**Computed density, volume per atom and formation energy of crystals of four elements**

For 12 crystals of four elements we computed the density, volume per atom and formation energy at the SevenNet-l3i5 level in SevenNet. The results are given in the following table. The mean atomic mass in the table comes straight from the formula, not from the calculations.

| crystal | density (g/cm³) | volume per atom (Å³) | mean atomic mass (u) | formation energy (eV/atom) |
|---|---|---|---|---|
| LaNb2InO7 (I-4m2) | 4.99 | 16.68 | 50.1 | -2.5383 |
| SrCaC2O6 (Pmc2_1) | 3.21 | 12.82 | 24.8 | -2.2894 |
| Cs2CdClF3 (Immm) | 4.23 | 26.37 | 67.2 | -2.2752 |
| Zr2Hf3NO4 (R3m) | 10.77 | 12.28 | 79.6 | -2.1412 |
| Y2Sc3BN6 (P3m1) | 4.86 | 11.61 | 34.0 | -1.1624 |
| Sc2GaAs2P (P-6m2) | 3.80 | 24.78 | 56.7 | -0.5940 |
| Nb3Co3SiGe2 (P-62m) | 8.23 | 14.09 | 69.9 | -0.5194 |
| Cd6Te4SeS (P3) | 5.35 | 33.50 | 108.0 | -0.5052 |
| AlGa2SbAs2 (Pmn2_1) | 4.72 | 25.71 | 73.0 | -0.3013 |
| In8NiCuAg2 (P422) | 8.12 | 21.41 | 104.7 | -0.0472 |
| ZrHfIn2Si2 (P-3m1) | 7.60 | 20.22 | 92.6 | -0.0272 |
| GaBSbAs (R3m) | 5.54 | 20.76 | 69.3 | 0.0987 |

Crystals with a higher density tend to have a higher mean atomic mass as well, though not in every case. One exception is Nb3Co3SiGe2 compared with Cd6Te4SeS: Nb3Co3SiGe2 has the higher density of the two (8.23 g/cm³ against 5.35 g/cm³), yet its mean atomic mass is lower (69.9 u against 108.0 u). Why is Cd6Te4SeS less dense than Nb3Co3SiGe2 when its atoms are heavier? Each atom in Cd6Te4SeS has 33.50 Å³ to itself, against 14.09 Å³ in Nb3Co3SiGe2, and that larger volume wins out. For Nb3Co3SiGe2 the density is 8.23 g/cm³ and for In8NiCuAg2 it is 8.12 g/cm³, which is nearly the same. The mean atomic masses differ clearly, though, at 69.9 u and 104.7 u.